I calculated the isotopically pure lattice thermal conductivity at 300 K and bulk modulus of 6 crystals of space group P-43m with PBEsol, using the unnamed code, and the values are collected in the table below.

| crystal | lattice thermal conductivity at 300 K, single isotopes (W/(m K)) | bulk modulus (GPa) |
|---|---|---|
| In4Sb3As | 9.53 | 45 |
| Zn3CdTe4 | 8.31 | 48 |
| Zn3CdS4 | 17.39 | 74 |
| Si3Ge5 | 67.99 | 78 |
| Si5Ge3 | 87.37 | 84 |
| Si7Ge | 60.21 | 91 |

Of all the crystals here, Si7Ge has the highest bulk modulus, 91 GPa, and In4Sb3As the lowest bulk modulus, 45 GPa. I see a general trend: a higher bulk modulus usually comes with a higher isotopically pure lattice thermal conductivity at 300 K. Compare Zn3CdTe4 with In4Sb3As. The bulk modulus of Zn3CdTe4 is 48 GPa, that of In4Sb3As 45 GPa, but the isotopically pure lattice thermal conductivity at 300 K of Zn3CdTe4, 8.31 W/(m K), is lower than that of In4Sb3As, 9.53 W/(m K). I averaged the bulk modulus separately: 84 GPa for the 3 crystals that contain germanium, and 56 GPa for the rest.